The rows hold 8 point defects in crystals that contain platinum. Their density of states near the Fermi level and change in volume per atom are calculated values, obtained with rVV10 in the unnamed code.

```
crystal     crystal structure                      defect  DOS within 0.4 eV of the Fermi level (states/eV per atom)  change in volume (%)
VPt3S8                  P-3m1  Fe-doped, cell of 36 atoms                                                      0.412                 −1.84
TiPt2SnSe8               P3m1  Al-doped, cell of 48 atoms                                                      0.326                 −1.77
HfPtTe2Se2               P3m1  Sb-doped, cell of 24 atoms                                                      0.333                 −0.97
ZrPtTeS3                 P3m1                     3.7% As                                                      0.315                  0.11
Zr3PtTe4S4                 Pm  Cl-doped, cell of 24 atoms                                                      0.273                  0.37
Pt5Te2Se8                P3m1  Sb-doped, cell of 45 atoms                                                      0.337                  0.48
PtSe2               CdI2 type  Ge-doped, cell of 27 atoms                                                      0.262                  1.06
Pt5Se8S2                   Cm  Bi-doped, cell of 30 atoms                                                      0.270                  3.17
```

No crystal in the table exceeds Bi-doped Pt5Se8S2 in change in volume per atom, at 3.17 %. None falls below Fe-doped VPt3S8, at −1.84 %. Crystals with a higher density of states near the Fermi level tend to have a smaller change in volume per atom.

Sb-doped Pt5Te2Se8 breaks the tendency. With 0.337 states/eV per atom, its density of states near the Fermi level is higher than the 0.326 states/eV per atom of Al-doped TiPt2SnSe8. Its change in volume per atom of 0.48 % is larger than the −1.77 % of Al-doped TiPt2SnSe8. The density of states near the Fermi level of Cl-doped Zr3PtTe4S4 is 0.273 states/eV per atom, that of Bi-doped Pt5Se8S2 is 0.270 states/eV per atom, nearly the same. The change in volume per atom is 0.37 % for Cl-doped Zr3PtTe4S4 but 3.17 % for Bi-doped Pt5Se8S2.